Calculated outward shift of the neighbours and density of states near the Fermi level for point defects in crystals that contain copper

This data set lists the outward shift of the neighbours and density of states near the Fermi level of 8 point defects in crystals that contain copper, all calculated with r2SCAN+D3(BJ) in the unnamed plane-wave code.

| crystal | crystal structure | defect | mean outward shift of neighbours (Å) | DOS within 0.4 eV of the Fermi level (states/eV per atom) |
|---|---|---|---|---|
| NbCuPd6 | P4/mmm | Pd-on-Cu antisite, cell of 32 atoms | 0.02 | 0.731 |
| ZnCuO2 | P3m1 | Zn-on-Cu antisite (site 3 of 3), cell of 48 atoms | 0.02 | 0.653 |
| Cu2TeSe | Pmm2 | Se vacancy, cell of 31 atoms | 0.14 | 0.453 |
| CuTe | Pmmn | Te vacancy, cell of 31 atoms | 0.10 | 0.408 |
| In4CuAg | I422 | Cu vacancy, cell of 23 atoms | -0.04 | 0.387 |
| LaCu7O12 | Im-3 | La-on-Cu antisite (4-fold site), cell of 40 atoms | 0.39 | 0.360 |
| ThCu2Si2 | I4/mmm | Cu-on-Si antisite, cell of 25 atoms | 0.03 | 0.267 |
| Al3Cu2 | P-3m1 | Al vacancy (6-fold site), cell of 44 atoms | -0.08 | 0.224 |

Knowing the outward shift of the neighbours of a crystal in this set does not tell you much about its density of states near the Fermi level. Of all crystals in the table, the La-on-Cu antisite in LaCu7O12 has the largest outward shift of the neighbours (0.39 Å) and the Al vacancy in Al3Cu2 the smallest (-0.08 Å).